Films that contain phosphorus, band gap and electron affinity from calculation

Table contents: band gap and electron affinity of 15 films that contain phosphorus, from PBE calculations performed with GPAW. All structures had been relaxed with PBEsol prior to these calculations.

| crystal | crystal structure | film | band gap (eV) | electron affinity (eV) |
|---|---|---|---|---|
| Ga2InP3(010) | Imm2 | 5.9 Å | 0.240 | 5.057 |
| Hg2P3Cl(001) | C2/c | 11.2 Å | 0.351 | 4.735 |
| GaIn2P3(100) | I-4m2 | 6.1 Å | 0.433 | 4.670 |
| ZnSiP2(11-20) | R3m | 7.5 Å | 0.546 | 4.707 |
| Al2InP3(11-20) | P3m1 | 5.9 Å | 0.549 | 4.864 |
| AlGaInP3(11-20) | P3m1 | 5.9 Å | 0.587 | 4.802 |
| Al2PN(11-20) | R3m | 8.6 Å | 0.684 | 4.287 |
| In3SbP2(100) | I-4m2 | 8.6 Å | 0.780 | 3.811 |
| Al4GaP5(100) | I-4 | 17.3 Å | 0.903 | 4.658 |
| Al2SbP(11-20) | R3m | 8.2 Å | 0.908 | 4.076 |
| Al3SbAsP(010) | Cm | 8.2 Å | 1.063 | 4.110 |
| Al2InAsP2(11-20) | P3m1 | 8.0 Å | 1.232 | 4.149 |
| Al3GaP4(010) | Cm | 3.9 Å | 2.155 | 3.788 |
| Na2PS3(110) | C2/m | 11.1 Å | 2.858 | 2.122 |
| Li4PC2N3(110) | Amm2 | 8.0 Å | 3.048 | 1.840 |

The data show a general trend of electron affinity falling with increasing band gap. AlGaInP3(11-20) deviates from this trend: its band gap (0.587 eV) exceeds that of GaIn2P3(100) (0.433 eV), yet its electron affinity (4.802 eV) is larger than that of GaIn2P3(100) (4.670 eV). Al2InAsP2(11-20) and In3SbP2(100) also depart from the trend. Al2InAsP2(11-20) has the larger band gap (1.232 eV against 0.780 eV), but its electron affinity is larger than that of In3SbP2(100) (4.149 eV against 3.811 eV). Among the listed crystals, electron affinity is largest for Ga2InP3(010) (5.057 eV) and smallest for Li4PC2N3(110) (1.840 eV).